**Computed values of mean nearest-neighbour distance, formation energy, effective electron mass and minimum direct gap, crystals of space group P3m1**

Here you find 10 crystals of space group P3m1, each with its mean nearest-neighbour distance, formation energy, effective electron mass and minimum direct gap. These numbers come from PBEsol calculations run in VASP 6.6.1.

| crystal | mean nearest-neighbour distance (Å) | formation energy (eV/atom) | electron mass (mₑ) | minimum direct gap (eV) |
|---|---|---|---|---|
| AlIn5As3P3 | 2.536 | -0.227 | 0.030 | 0.30 |
| MgZn4Cd3O8 | 2.003 | -1.432 | 0.086 | 0.32 |
| Mg5Hg3SeS7 | 2.476 | -0.923 | 0.135 | 0.61 |
| Zn2Cd4Se3S3 | 2.482 | -0.600 | 0.092 | 0.65 |
| ZnCd5SeS5 | 2.485 | -0.617 | 0.111 | 0.71 |
| Mg2CdTe2Se | 2.687 | -0.780 | 0.129 | 1.09 |
| La2AsN | 2.526 | -1.029 | 0.325 | 1.18 |
| Mg2Zn3PbTe6 | 2.713 | -0.460 | 0.784 | 1.20 |
| MgZn5Te6 | 2.639 | -0.457 | 0.093 | 1.25 |
| Ca2PI | 2.898 | -1.441 | 0.740 | 2.11 |

Looking at the mean nearest-neighbour distance column, the values range from 2.003 Å for MgZn4Cd3O8 up to 2.898 Å for Ca2PI. Crystals with a larger minimum direct gap mostly have a larger mean nearest-neighbour distance as well. An exception: Zn2Cd4Se3S3 has a minimum direct gap of 0.65 eV and AlIn5As3P3 one of 0.30 eV, so the minimum direct gap of Zn2Cd4Se3S3 is larger. Even so, the mean nearest-neighbour distance of Zn2Cd4Se3S3 (2.482 Å) is smaller than that of AlIn5As3P3 (2.536 Å).